Films with (001) faces: band gap, electron affinity and ionisation energy

For 6 films with (001) faces, the band gap, electron affinity and ionisation energy are given in the following table. The values were obtained from calculations with vdW-DF-C09 in SIESTA. The structures were not relaxed in these calculations. They had already been relaxed with PBEsol.

| crystal | crystal structure | film | band gap (eV) | electron affinity (eV) | ionisation energy (eV) |
|---|---|---|---|---|---|
| SiGeO4(001) | P2_1 | 21.1 Å | 2.878 | 5.1 | 8.0 |
| TiO2(001) | I4_1/amd | 4.8 Å | 1.823 | 4.2 | 6.0 |
| Si(001) | C2/m | 17.3 Å, H-capped | 0.714 | 4.2 | 4.9 |
| Mg2ZnO3(001) | C2/m | 11.3 Å | 2.150 | 3.4 | 5.6 |
| SrZnO2(001) | Pnma | 11.3 Å | 1.974 | 3.1 | 5.1 |
| HfO2(001) | P4_2/mnm | 4.8 Å | 2.703 | 1.9 | 4.6 |

The electron affinity ranges from 1.9 eV for HfO2(001) to 5.1 eV for SiGeO4(001). As a rule, crystals with a higher ionisation energy are seen to have a larger electron affinity as well, although there are exceptions. An exception to this tendency is formed by Mg2ZnO3(001) and Si(001). The ionisation energy of Mg2ZnO3(001) is higher (5.6 eV against 4.9 eV), yet its electron affinity (3.4 eV) is smaller than that of Si(001) (4.2 eV).